This table holds calculated mean nearest-neighbour distance and density for 13 crystals that contain copper. The method was PBE, run in VASP. The mean atomic mass was worked out from the formula. The calculations did not produce it.

```
crystal             mean nearest-neighbour distance (Å)  density (g/cm³)  mean atomic mass (u)
Ta2Al4CuPt (Cmmm)                                  2.74            9.511                    91
Cs2AlCuBr6 (Fm-3m)                                 2.84            4.562                    84
In2NiCu (P4/mmm)                                   2.76            8.847                    88
In2CuAg4Au (Pmm2)                                  2.89           10.467                   115
NiCu2 (Immm)                                       2.52            8.911                    62
InCu9SnSb (P4mm)                                   2.74            8.731                    77
Y2CuAu (Heusler)                                   3.07            8.139                   110
Ca2CuBiO4 (P4/mmm)                                 2.26            5.840                    52
Cu5HgSbO6 (P-31c)                                  1.97            7.366                    57
Cu6PdPt (Fm-3m)                                    2.63           10.968                    85
ZrCuSiAs (P4/nmm)                                  2.61            6.544                    64
CuAgCl2 (P-4m2)                                    2.42            4.291                    61
SrCaCu2Bi4 (P4mm)                                  3.03            8.257                   136
```

Where the mean nearest-neighbour distance is larger, the mean atomic mass is mostly higher too. Check Cs2AlCuBr6 and Ta2Al4CuPt for yourself. Cs2AlCuBr6 has the larger mean nearest-neighbour distance (2.84 Å, against 2.74 Å for Ta2Al4CuPt), yet its mean atomic mass (84 u) is lower than that of Ta2Al4CuPt (91 u).